The table below lists the change in volume per atom and distance to the site's neighbours of 19 point defects in crystals that contain oxygen, as calculated with PBEsol in the unnamed code.

| crystal | crystal structure | defect | change in volume (%) | mean distance to neighbours (Å) |
|---|---|---|---|---|
| MoPbO4 | I4_1/a | Ta-doped, cell of 24 atoms | -2.902 | 1.8704 |
| HfO2 | P4_2/nmc | 25% V | -1.825 | 1.8138 |
| Zn2BiSbO6 | R-3 | N-doped, cell of 30 atoms | -1.445 | 1.9926 |
| Ca3SnO | Pm-3m | Si-doped, cell of 40 atoms | -0.903 | 3.3293 |
| Mg3MnO4 | C2/m | Ni-doped, cell of 48 atoms | -0.808 | 2.1289 |
| Ag2IBrO8 | I-4 | 25% Cd | -0.592 | 2.5026 |
| La2MgGeO6 | R-3 | Al-doped, cell of 40 atoms | -0.307 | 1.9044 |
| ZrHfGe2O8 | I-4 | Al-doped, cell of 24 atoms | -0.144 | 1.8019 |
| Ca2NbBiO6 | Amm2 | Sr-doped, cell of 40 atoms | 0.545 | 2.4886 |
| KTaO3 | cubic perovskite | F-doped, cell of 35 atoms | 0.731 | 2.1964 |
| ZrSiO4 | I4_1/amd | Ge-doped, cell of 36 atoms | 1.304 | 1.7340 |
| LaVO4 | P2_1/c | Nb-doped, cell of 24 atoms | 1.728 | 1.8516 |
| Sc2Ge2O7 | C2/m | Se-doped, cell of 33 atoms | 1.744 | 2.2365 |
| SiGeO4 | Cmmm | Ag-doped, −1.5% biaxial strain in the (001) plane, cell of 48 atoms | 1.901 | 1.9887 |
| MgAlInO4 | R3m | Ge-doped, cell of 28 atoms | 2.440 | 1.9141 |
| AlGaCu2O4 | C2/m | Cd-doped, +2.4% biaxial strain in the (10-10) plane, cell of 32 atoms | 3.210 | 2.1732 |
| Al2NiO4 | spinel | Bi-doped, cell of 28 atoms | 5.822 | 2.1462 |
| RuO2 | Pa-3 | 12.5% Bi | 6.171 | 2.2377 |
| MgAl2O4 | spinel | 12.5% Se | 11.482 | 2.3529 |

The distance to the site's neighbours gives little indication of the change in volume per atom here, since the two do not follow each other in any clear way.